The table covers 11 films that contain silicon. Each row gives the surface energy and mean nearest-neighbour distance as calculated with MACE-MPA-0 in MACE 0.3.16.

| crystal | crystal structure | film | surface energy (J/m²) | mean nearest-neighbour distance (Å) |
|---|---|---|---|---|
| TiSiGe(001) | P2/c | 8.6 Å | 1.5 | 2.579 |
| ZrSi(100) | Pnma | 3.5 Å | 2.2 | 2.557 |
| VSi2(0001) | P6_422 | 10.6 Å | 1.9 | 2.474 |
| Li2ZnSi3(11-20) | P3m1 | 4.1 Å | 0.7 | 2.466 |
| NiPdSiGe(110) | Pmm2 | 7.1 Å | 0.6 | 2.397 |
| NiPdSi2(110) | Pmm2 | 11.4 Å | 0.9 | 2.383 |
| NiIrSi2(010) | Pmn2_1 | 10.5 Å | 2.1 | 2.340 |
| NiRuSi2(010) | Pmn2_1 | 5.5 Å | 2.4 | 2.333 |
| ZrSi3O8(010) | Cmmm | 9.4 Å | 0.8 | 1.789 |
| ZnSiN2(11-20) | R3m | 7.6 Å | 1.0 | 1.769 |
| SiO2(001) | P4_2/mnm | 8.1 Å | 2.6 | 1.713 |

SiO2(001) sits at the low end with a mean nearest-neighbour distance of 1.713 Å, and TiSiGe(001) at the high end with 2.579 Å. For this set, knowing the surface energy tells you little about the mean nearest-neighbour distance.